Films with (11-20) faces that contain fluorine: electron affinity, ionisation energy and band gap

GPAW 26.7.0 calculations with HSE06@PBE gave the electron affinity, ionisation energy and band gap of the 10 films with (11-20) faces that contain fluorine tabulated below. The crystal structures were relaxed beforehand with PBE.

```
crystal          crystal structure   film  electron affinity (eV)  ionisation energy (eV)  band gap (eV)
LiHF2(11-20)                  R-3m  9.1 Å                   1.020                   10.62          9.601
LuF3(11-20)                  P-3m1  5.8 Å                   1.367                   10.53          9.165
BaSrF4(11-20)                 R-3m  4.3 Å                   0.962                    8.69          7.723
BaCaF4(11-20)                 R-3m  4.2 Å                   0.931                    8.64          7.706
RbKGeF6(11-20)                P3m1  8.8 Å                   2.305                    9.84          7.531
CaClF(11-20)              P6_3/mmc  7.8 Å                   1.442                    8.29          6.848
NaInF4(11-20)                 R-3m  5.8 Å                   4.127                   10.78          6.657
CaHfO2F2(11-20)                R3m  3.7 Å                   1.371                    7.09          5.719
CsBiF6(11-20)                  R-3  4.1 Å                   5.920                   11.24          5.324
Cs2IF(11-20)                  R-3m  7.2 Å                   1.468                    5.62          4.152
```

- LiHF2(11-20) has the largest band gap in the table (9.601 eV), Cs2IF(11-20) the smallest band gap (4.152 eV).
- Electron affinity and band gap tend to run opposite ways: a larger electron affinity mostly means a smaller band gap.
- RbKGeF6(11-20) and CaHfO2F2(11-20) run against the tendency. RbKGeF6(11-20) has the larger electron affinity, 2.305 eV against 1.371 eV, yet the larger band gap, 7.531 eV against 5.719 eV.
- The same reversal holds for LiHF2(11-20) relative to BaCaF4(11-20): a larger electron affinity (1.020 eV against 0.931 eV) together with a larger band gap (9.601 eV against 7.706 eV).
- The electron affinity of CaClF(11-20) (1.442 eV) nearly matches that of Cs2IF(11-20) (1.468 eV), while the band gap differs clearly, 6.848 eV against 4.152 eV.